# Calculated minimum direct gap and volume per atom for crystals of four elements

The table gives calculated values of the minimum direct gap and volume per atom for 9 crystals of four elements. The calculations were done in the unnamed plane-wave code with r2SCAN.

<table>
<tr><th>crystal</th><th>structure</th><th>minimum direct gap (eV)</th><th>volume per atom (Å³)</th></tr>
<tr><td>MgAl2SnO6</td><td>R32</td><td>2.3</td><td>9.5</td></tr>
<tr><td>ZrHfTi2O8</td><td>Pmm2</td><td>2.7</td><td>10.5</td></tr>
<tr><td>MgZr4ZnO10</td><td>Amm2</td><td>4.9</td><td>13.5</td></tr>
<tr><td>CsLiZnF4</td><td>P4/mmm</td><td>6.0</td><td>16.1</td></tr>
<tr><td>NaY2CuS4</td><td>Cmcm</td><td>1.2</td><td>21.6</td></tr>
<tr><td>AlGaIn2As4</td><td>P-4m2</td><td>0.7</td><td>25.5</td></tr>
<tr><td>MgCd2SeS2</td><td>Imm2</td><td>2.1</td><td>25.6</td></tr>
<tr><td>Al2Ag2TeSe3</td><td>C2</td><td>1.7</td><td>26.1</td></tr>
<tr><td>In4SbAsP2</td><td>I-42m</td><td>0.3</td><td>28.6</td></tr>
</table>

The minimum direct gap and the volume per atom tend to move in opposite directions, so a larger minimum direct gap usually comes with a smaller volume per atom. CsLiZnF4 departs from this tendency: its minimum direct gap is larger than that of MgAl2SnO6 (6.0 eV against 2.3 eV), yet its volume per atom is larger (16.1 Å³ against 9.5 Å³). The largest minimum direct gap is found for CsLiZnF4 and the smallest for In4SbAsP2, with values of 6.0 eV and 0.3 eV.